## Results for crystals of space group P6_3/mmc that contain tin: density and mean nearest-neighbour distance

The table lists density and mean nearest-neighbour distance for 9 crystals of space group P6_3/mmc that contain tin, calculated with r2SCAN in the unnamed plane-wave code.

| crystal | density (g/cm³) | mean nearest-neighbour distance (Å) |
|---|---|---|
| Ti2SnC | 6.32 | 2.342 |
| Hf2SnC | 11.69 | 2.475 |
| Zr2SnC | 7.19 | 2.511 |
| Pt2Sn3 | 11.48 | 2.730 |
| Pt3Sn | 17.88 | 2.838 |
| Ti3Sn | 6.11 | 2.914 |
| MgSn3 | 6.21 | 3.241 |
| Ca2Sn | 3.67 | 3.264 |
| CaLaSn | 5.27 | 3.311 |

Where the mean nearest-neighbour distance is larger, the density is usually lower. One case against the tendency is Pt3Sn versus Ti2SnC: mean nearest-neighbour distance 2.838 Å against 2.342 Å, but density 17.88 g/cm³ against 6.32 g/cm³, so the density of Pt3Sn is higher.